Here we list minimum direct gaps for 9 crystals of space group P3m1. The calculations used G0W0@LDA and were run in ABINIT. The structures used here come from an earlier relaxation with PBEsol. The mean atomic mass is given by the formula of each crystal. It is not a result of the calculations.

| crystal | minimum direct gap (eV) | mean atomic mass (u) |
|---|---|---|
| Al2GaN3 | 4.44 | 27.6 |
| Mg2TeS | 2.60 | 52.1 |
| CaMg2BiP | 1.05 | 65.7 |
| AlGa2As3 | 1.21 | 65.2 |
| SrAlGeH | 1.57 | 47.1 |
| Al3SbP2 | 1.12 | 44.1 |
| Mg2AsCl | 1.97 | 39.7 |
| ScAl2N3 | 4.24 | 23.5 |
| AlBN2 | 6.72 | 16.5 |

Sorting by minimum direct gap roughly reverses the order by mean atomic mass. Crystals with a larger minimum direct gap mostly have a lower mean atomic mass. One exception is Mg2TeS. It has a larger minimum direct gap than Al3SbP2 (2.60 eV against 1.12 eV), but its mean atomic mass is higher (52.1 u against 44.1 u).